Below are 7 crystals of space group Pmm2. Their effective electron mass and formation energy were computed at the WC level with SIESTA. The mean atomic mass is not a calculated result. It follows directly from the chemical formula.

```
crystal      mean atomic mass (u)  electron mass (mₑ)  formation energy (eV/atom)
CaZnSO                       38.4               0.346                      -1.622
Sr2ScTaO6                    49.7               0.435                      -3.456
TaNb3N4                      64.5               0.463                      -1.520
Zn2Cd2Te3Se                 102.2               0.067                      -0.348
Ca2Zn2SO3                    36.4               0.286                      -1.898
CaMgAsI                      66.6               0.205                      -0.994
Ca2Zn2S3O                    40.4               0.269                      -1.512
```

The highest formation energy in the table belongs to Zn2Cd2Te3Se, at -0.348 eV/atom. The lowest belongs to Sr2ScTaO6, at -3.456 eV/atom. A tendency appears when we sort by the effective electron mass. As the effective electron mass becomes larger, the formation energy mostly becomes lower.

An exception to the trend: TaNb3N4 has a larger effective electron mass than Ca2Zn2SO3 (0.463 mₑ against 0.286 mₑ), but a higher formation energy (-1.520 eV/atom against -1.898 eV/atom). Of the crystals in the table, 4 contain oxygen. Their average formation energy is -2.122 eV/atom. For the remaining crystals the average is -0.954 eV/atom.